Here we have 10 point defects in crystals that contain aluminium. For each one, the gap between filled and empty levels and outward shift of the neighbours were calculated with PBE in the unnamed plane-wave code.

```
crystal,crystal structure,defect,gap between filled and empty levels (eV),mean outward shift of neighbours (Å)
MnAl2O4,spinel,"Al vacancy, cell of 55 atoms",0.000,0.286
ScAl2InO6,R3,"Al vacancy (site 2 of 2), cell of 39 atoms",0.000,0.191
Al7As6P,R3m,"Al-on-As antisite (site 4 of 6), cell of 56 atoms",0.000,0.111
AlGa3O6,R3,"O vacancy (site 1 of 2), cell of 39 atoms",2.493,-0.090
AlInCu2O4,P-3m1,"O vacancy (next to 3 Al and 1 Cu), cell of 31 atoms",0.552,-0.100
Sc2AlInN4,Cm,"Al-on-Sc antisite (site 1 of 2), cell of 32 atoms",1.562,-0.103
AlGa4In3P8,Pm,"Ga-on-In antisite (site 2 of 3), cell of 32 atoms",1.000,-0.120
ScAlMgO4,R3m,"Al-on-Sc antisite, cell of 28 atoms",3.595,-0.127
Al2InAs2P,Imm2,"As vacancy, cell of 29 atoms",0.000,-0.167
Al2In2As3P,Fmm2,"As vacancy (site 2 of 2), cell of 39 atoms",0.000,-0.215
```

For these crystals, the outward shift of the neighbours and the gap between filled and empty levels show no clear link. Look at the 3 crystals that contain arsenic. On average their gap between filled and empty levels is 0.000 eV. For the rest it is 1.315 eV.